Crystals that contain platinum: maximum atomic spin moment and volume per atom

This table gives 10 crystals that contain platinum and their maximum atomic spin moment and volume per atom. All values come from PBE+U calculations run in VASP.

\begin{tabular}{lrr}
\hline
crystal & max. spin moment of an atom (μB) & volume per atom (Å³) \\
\hline
GdIn7Pt2 (I4/mmm) & 6.9 & 23.7 \\
EuPt2Sn3 (Cmcm) & 6.8 & 22.9 \\
EuGa4Pt4 (P6\_3/mmc) & 6.7 & 19.1 \\
Eu2Cu2PtSi5 (Ibam) & 6.7 & 17.5 \\
EuAl2NiPt8 (I4\_1/amd) & 6.7 & 16.7 \\
MnPdPt2O6 (Cmmm) & 4.6 & 11.7 \\
MnCoPt2O6 (Cmmm) & 4.6 & 11.6 \\
Mn3PtO7 (P2\_1/m) & 3.8 & 11.3 \\
Cr2In6PtO8 (R-3m) & 2.9 & 15.8 \\
MgVPtO4 (Imma) & 1.9 & 11.8 \\
\hline
\end{tabular}

The volume per atom and the maximum atomic spin moment tend to rise together. A larger volume per atom usually goes with a larger maximum atomic spin moment. Cr2In6PtO8 goes against this tendency when set beside MnCoPt2O6. Its volume per atom is larger (15.8 Å³ against 11.6 Å³). Its maximum atomic spin moment is smaller (2.9 μB against 4.6 μB).

MgVPtO4 is another exception. Its volume per atom of 11.8 Å³ is larger than that of Mn3PtO7 (11.3 Å³), yet its maximum atomic spin moment of 1.9 μB is smaller than the 3.8 μB of Mn3PtO7. MnCoPt2O6 and MgVPtO4 have nearly the same volume per atom, 11.6 Å³ and 11.8 Å³. Their maximum atomic spin moment differs clearly, at 4.6 μB and 1.9 μB. Averaged over the 5 crystals that contain oxygen, the volume per atom is 12.4 Å³. Averaged over the others, it is 20.0 Å³. The volume per atom ranges from 11.3 Å³ for Mn3PtO7 to 23.7 Å³ for GdIn7Pt2.